Fermi velocity and density of states near the Fermi level of crystals of space group P4/nmm

The Fermi velocity and density of states near the Fermi level of 6 crystals of space group P4/nmm were calculated with r2SCAN in VASP 6.6.1, and the results are collected in the following table. Prior to these calculations, all structures were relaxed with PBEsol. Of the quantities in the table, the mean atomic mass alone is fixed by the formula and is not a calculated result.

| crystal | mean Fermi velocity (×10⁵ m/s) | mean atomic mass (u) | DOS within 0.2 eV of the Fermi level (states/eV per atom) |
|---|---|---|---|
| InBi | 7.0 | 162 | 0.26 |
| ZrAg | 5.0 | 100 | 0.53 |
| NiPd | 3.7 | 83 | 0.87 |
| ZrS | 5.9 | 62 | 0.55 |
| LiZr | 2.6 | 49 | 0.80 |
| TiS | 3.9 | 40 | 0.78 |

A higher Fermi velocity is, for most entries, accompanied by a lower density of states near the Fermi level. NiPd and LiZr run counter to this tendency. With 3.7 ×10⁵ m/s, NiPd has a higher Fermi velocity than LiZr with 2.6 ×10⁵ m/s, but a higher density of states near the Fermi level: 0.87 states/eV per atom compared with 0.80 states/eV per atom. No crystal in the table exceeds the density of states near the Fermi level of NiPd (0.87 states/eV per atom), and none falls below that of InBi (0.26 states/eV per atom).